## Calculated volume per atom and degree of spin polarisation near the Fermi level of crystals of space group P-6m2

The following table covers 18 crystals of space group P-6m2. The volume per atom and degree of spin polarisation near the Fermi level given there were calculated in VASP 6.6.1 with rev-vdW-DF2. Unlike the other columns, the mean atomic mass is taken from the formula rather than from the calculations.

| crystal | volume per atom (Å³) | degree of spin polarisation (%) | mean atomic mass (u) |
|---|---|---|---|
| Fe2SeSO | 14.001 | 48.15 | 47.7 |
| VMoP2F2 | 14.092 | 36.28 | 41.1 |
| VCoN2Cl2 | 15.164 | 42.85 | 34.8 |
| VFeN2Cl2 | 15.295 | 17.61 | 34.3 |
| VCrN2Cl2 | 15.633 | 79.41 | 33.6 |
| NbFeS4 | 17.576 | 14.58 | 46.2 |
| MnTeS | 19.343 | 58.94 | 71.5 |
| MoBiF | 19.507 | 48.79 | 108.0 |
| VSbS4 | 19.930 | 27.96 | 50.2 |
| VMoSe4 | 20.284 | 28.28 | 77.1 |
| NbVSe4 | 20.530 | 22.02 | 76.6 |
| FeSbTe2S2 | 22.273 | 12.29 | 82.8 |
| VReTe2Se2 | 22.846 | 23.96 | 108.4 |
| NbVTe2Se2 | 23.430 | 4.41 | 92.8 |
| MnWP2Br2 | 23.442 | 44.72 | 76.8 |
| VMnTe4 | 24.985 | 47.61 | 102.7 |
| CrWTe4 | 25.535 | 68.23 | 124.4 |
| VAsI | 26.488 | 82.85 | 84.3 |

Across these crystals, the volume per atom and the degree of spin polarisation near the Fermi level vary without any clear relation to each other. Of the crystals in the table, 3 contain niobium. Their mean degree of spin polarisation near the Fermi level is 13.67 %, while that of the others is 44.53 %.